## Elastic constant C33 and lattice parameter a of crystals of space group R32 that contain oxygen

The elastic constant C33 and lattice parameter a of 12 crystals of space group R32 that contain oxygen were calculated with PBEsol in the unnamed code and are gathered in the table that follows.

| crystal | C33 (GPa) | a (Å) |
|---|---|---|
| YTlO3 | 160 | 5.72 |
| YInO3 | 194 | 5.61 |
| CrBiO3 | 146 | 5.61 |
| CdSnO3 | 204 | 5.57 |
| YScO3 | 203 | 5.55 |
| ScInO3 | 235 | 5.40 |
| YGaO3 | 216 | 5.39 |
| GaInO3 | 260 | 5.28 |
| MgSnO3 | 260 | 5.26 |
| AlInO3 | 295 | 5.19 |
| ScGaO3 | 289 | 5.15 |
| AlGaO3 | 399 | 4.89 |

The elastic constant C33 ranges from 146 GPa for CrBiO3 to 399 GPa for AlGaO3. On the whole, the elastic constant C33 runs against the lattice parameter a. Where the lattice parameter a is larger, the elastic constant C33 is usually lower. Compare YTlO3 with CrBiO3. The former has the larger lattice parameter a, 5.72 Å against 5.61 Å, but its elastic constant C33 is higher, 160 GPa against 146 GPa. Taking only the 4 crystals that contain gallium, the elastic constant C33 averages 291 GPa, whereas the others average 212 GPa. Replacing one element by the next one down its group lowers the elastic constant C33 at every step: YGaO3 216 GPa, YInO3 194 GPa, YTlO3 160 GPa.